**Gap between filled and empty levels and maximum atomic spin moment of point defects in crystals that contain arsenic: calculated values**

The table lists the gap between filled and empty levels and maximum atomic spin moment of 9 point defects in crystals that contain arsenic, which I calculated with HSE06@PBE in GPAW. All structures come from an earlier relaxation with r2SCAN.

| crystal | crystal structure | defect | gap between filled and empty levels (eV) | max. spin moment of an atom (μB) |
|---|---|---|---|---|
| MgSiAs2 | I-42d | Ge-doped, cell of 32 atoms | 0.68 | 0.132 |
| K2AgAs | Cmcm | 25% Sn | 0.63 | 0.152 |
| Al3BAs2P2 | P3m1 | As vacancy (next to 1 Al and 3 B), cell of 31 atoms | 0.85 | 0.179 |
| Al5AsP4 | I-4 | Al-on-As antisite, cell of 40 atoms | 0.66 | 0.197 |
| BiAsO4 | P2_1/c | H interstitial, cell of 25 atoms | 1.89 | 0.201 |
| Ga3AsN2 | Cmc2_1 | F interstitial, cell of 37 atoms | 0.85 | 0.205 |
| YAsO4 | I4_1/a | Hf-doped, cell of 24 atoms | 1.59 | 0.238 |
| RbAsF6 | R-3 | F vacancy, cell of 23 atoms | 2.37 | 0.256 |
| Mg4AsBr3Cl2 | P-62m | Mg vacancy (next to 2 As and 3 Br), cell of 29 atoms | 1.93 | 0.280 |

At the top of the range in maximum atomic spin moment is the Mg vacancy in Mg4AsBr3Cl2 with 0.280 μB, at the bottom Ge-doped MgSiAs2 with 0.132 μB. In general, where the maximum atomic spin moment is larger, the gap between filled and empty levels tends to be larger too. An exception to this tendency: K2AgAs with 25% Sn has a maximum atomic spin moment of 0.152 μB, above the 0.132 μB of Ge-doped MgSiAs2, but its gap between filled and empty levels (0.63 eV) is smaller than that of Ge-doped MgSiAs2 (0.68 eV).